### Maximum shift of a host atom, defect formation energy and outward shift of the neighbours computed for nitrogen vacancies

The table lists maximum shift of a host atom, defect formation energy and outward shift of the neighbours for 10 nitrogen vacancies, calculated with PET-OMAD-S in UPET.

```
crystal	crystal structure	defect	max. shift of a host atom (Å)	defect formation energy (eV)	mean outward shift of neighbours (Å)
HfTi2N3	I4/mmm	N vacancy (next to 1 Hf and 5 Ti), cell of 29 atoms	0.08	2.998	0.068
TaNb3N4	Pmm2	N vacancy (next to 4 Nb and 2 Ta), cell of 31 atoms	0.02	3.862	0.006
TiN	rock salt	N vacancy, cell of 31 atoms	0.06	2.830	0.065
NbN	WC type	N vacancy, cell of 35 atoms	0.01	1.037	0.006
AlGaPN	P3m1	N vacancy, cell of 35 atoms	0.39	2.360	0.021
ZrHfN2	I4_1/amd	N vacancy, cell of 31 atoms	0.05	3.272	0.032
TiMo3CN3	P3m1	N vacancy (site 2 of 3), cell of 31 atoms	0.04	2.980	0.013
HfTi3N4	R-3m	N vacancy (next to 6 Ti), cell of 31 atoms	0.08	2.722	0.075
HfTiCN	R3m	N vacancy, cell of 27 atoms	0.10	3.491	0.067
Hf2Ti3CN4	R-3m	N vacancy (next to 6 Ti), cell of 39 atoms	0.09	2.854	0.085
```

The maximum shift of a host atom and the outward shift of the neighbours tend to increase together across the table. The N vacancy in AlGaPN and the N vacancy in HfTi2N3 go against this: the N vacancy in AlGaPN has the larger maximum shift of a host atom (0.39 Å against 0.08 Å), yet its outward shift of the neighbours is smaller, 0.021 Å against 0.068 Å. The N vacancy in AlGaPN has the largest maximum shift of a host atom in the table, 0.39 Å, and the N vacancy in NbN the smallest, 0.01 Å. Energies are given for neutral defects, with atoms exchanged with the pure elements.